Set: 10 crystals that contain gallium. Quantities: band gaps. Source: vdW-DF-C09 calculations in SIESTA 5.4.2. Structures come from an earlier relaxation with PBE. Mean atomic mass comes from the formula, not from the calculations.

| crystal | band gap (eV) | mean atomic mass (u) |
|---|---|---|
| GaHgTeSe (P4/mmm) | 0.0 | 119 |
| GaNi2Bi (Pmn2_1) | 0.0 | 99 |
| GaPd3 (Cu3Au type) | 0.0 | 97 |
| Al5GaSb5P (Pm) | 0.5 | 70 |
| GaInN2 (Ima2) | 0.2 | 53 |
| GaInO3 (R3m) | 0.0 | 47 |
| Ga3InO6 (Cm) | 1.2 | 42 |
| Ga2O3 (R-3c) | 2.2 | 37 |
| Al2Ga3BN6 (P3m1) | 2.7 | 30 |
| AlGaBN3 (P3m1) | 3.3 | 25 |

Among the 3 crystals that contain aluminium, the mean band gap is 2.2 eV. Among the others it is 0.5 eV. A higher mean atomic mass usually goes with a smaller band gap in this table. The trend fails for Al5GaSb5P against GaInO3. Mean atomic mass: 70 u and 47 u. Band gap: 0.5 eV and 0.0 eV. The band gap of Al5GaSb5P is larger despite the higher mean atomic mass.